### Comparing electron affinity and surface energy across films that contain arsenic

All values in the table are calculated results: the electron affinity and surface energy of 16 films that contain arsenic, obtained with r2SCAN in the unnamed code.

| crystal | crystal structure | film | electron affinity (eV) | surface energy (J/m²) |
|---|---|---|---|---|
| Al3As2P(11-20) | P3m1 | 6.0 Å | 4.99 | 1.0 |
| Ga5AsP3N(100) | Imm2 | 5.6 Å | 4.92 | 0.9 |
| Ga2BSbAs2(11-20) | P3m1 | 5.8 Å | 4.90 | 0.8 |
| Ga2AsP(11-20) | R3m | 5.9 Å | 4.85 | 0.8 |
| RuAs2(010) | Pnnm | 6.2 Å | 4.85 | 1.4 |
| AlGa4As5(11-20) | R3m | 6.0 Å | 4.79 | 0.8 |
| In5AsP4(11-20) | R3m | 6.4 Å | 4.47 | 0.7 |
| AlGaIn4As6(010) | Cm | 6.3 Å | 4.31 | 0.7 |
| BiAsSe(110) | Pnma | 7.0 Å | 4.31 | 0.4 |
| ZnInAsSe(11-20) | R3m | 16.7 Å | 4.15 | 0.5 |
| Ga2InAs3(100) | I-4m2 | 10.4 Å | 3.97 | 0.7 |
| Al2GaInSbAs3(010) | Cm | 8.3 Å | 3.94 | 0.6 |
| GaInSbAs(11-20) | R3m | 8.6 Å | 3.90 | 0.4 |
| AlAs(10-10) | wurtzite | 3.5 Å | 2.97 | 0.6 |
| SrMg2As2(10-11) | P-3m1 | 10.1 Å | 2.08 | 0.6 |
| Cs6InAs3(010) | P2_1/m | 12.9 Å | 1.30 | 0.2 |

Al3As2P(11-20) comes out with the largest electron affinity in the table, 4.99 eV, while Cs6InAs3(010) has the smallest, 1.30 eV. When we compare the surface energy with the electron affinity, we see that a higher surface energy usually comes with a larger electron affinity. Al2GaInSbAs3(010) and BiAsSe(110) depart from this pattern. The surface energy is higher for Al2GaInSbAs3(010) (0.6 J/m²) than for BiAsSe(110) (0.4 J/m²), yet the electron affinity of Al2GaInSbAs3(010), at 3.94 eV, is smaller than the 4.31 eV found for BiAsSe(110). On average, the electron affinity is 4.81 eV for the 4 crystals that contain phosphorus and 3.79 eV for the rest.